**Crystals of space group R3 that contain oxygen: minimum direct gap, minimum optical phonon frequency, density and maximum zone-centre phonon frequency without LO shift**

Below are the calculated minimum direct gap, minimum optical phonon frequency, density and maximum zone-centre phonon frequency without LO shift of 7 crystals of space group R3 that contain oxygen. All values were obtained with PBEsol in CP2K.

```
crystal	minimum direct gap (eV)	min. optical phonon at Γ (cm⁻¹)	density (g/cm³)	max. phonon at Γ, no LO shift (cm⁻¹)
WSi3Pb3O12	3.89	52	5.7	994
Ti3WPb3O12	3.52	53	5.6	873
WSn3Pb3O12	2.16	53	8.2	823
LuTaPb2O6	1.63	52	9.5	740
Sc3AlO6	4.49	217	4.0	660
AlIn3O6	1.62	132	6.6	621
AlBi3O6	2.34	88	8.6	591
```

- In most cases, a higher density goes with a smaller minimum direct gap.
- The tendency does not hold for AlBi3O6 and AlIn3O6. The density of AlBi3O6 is higher, 8.6 g/cm³ against 6.6 g/cm³, but its minimum direct gap, 2.34 eV, is larger than that of AlIn3O6, 1.62 eV.
- The density ranges from 4.0 g/cm³ for Sc3AlO6 to 9.5 g/cm³ for LuTaPb2O6.